Films with (11-20) faces: mean nearest-neighbour distance and surface energy

Each row is one of 10 films with (11-20) faces, with its calculated mean nearest-neighbour distance and surface energy. The method was SevenNet-l3i5, and the program was SevenNet 0.13.0.

```
crystal         crystal structure    film  mean nearest-neighbour distance (Å)  surface energy (J/m²)
NaSnS2(11-20)                R-3m   3.8 Å                                 2.55                   0.17
SnPbSe2(11-20)               R-3m  17.3 Å                                 2.87                   0.24
KTiS2(11-20)                 R-3m   5.5 Å                                 2.59                   0.34
KYF4(11-20)                  R-3m  10.1 Å                                 2.29                   0.42
AlInSbP(11-20)                R3m   4.3 Å                                 2.47                   0.45
FePd(11-20)                  R-3m   8.0 Å                                 2.49                   1.48
Hf3N2(11-20)                 R-3m   8.0 Å                                 2.15                   1.61
Ni2Pd(11-20)            CdI2 type   6.5 Å                                 2.45                   1.90
MoN(11-20)               P6_3/mmc   7.1 Å                                 2.11                   2.14
HfTiCN(11-20)                 R3m   7.8 Å                                 2.09                   2.82
```

At the top for surface energy stands HfTiCN(11-20), with 2.82 J/m². At the bottom stands NaSnS2(11-20), with 0.17 J/m². Crystals with a larger mean nearest-neighbour distance tend to have a lower surface energy. One exception is FePd(11-20). Its mean nearest-neighbour distance is larger than that of KYF4(11-20), 2.49 Å against 2.29 Å. Yet its surface energy is higher, 1.48 J/m² against 0.42 J/m². The 3 crystals that contain nitrogen have a mean surface energy of 2.19 J/m². The others average 0.71 J/m². In mean nearest-neighbour distance, AlInSbP(11-20) and Ni2Pd(11-20) are close, at 2.47 Å and 2.45 Å. In surface energy they are far apart, at 0.45 J/m² and 1.90 J/m².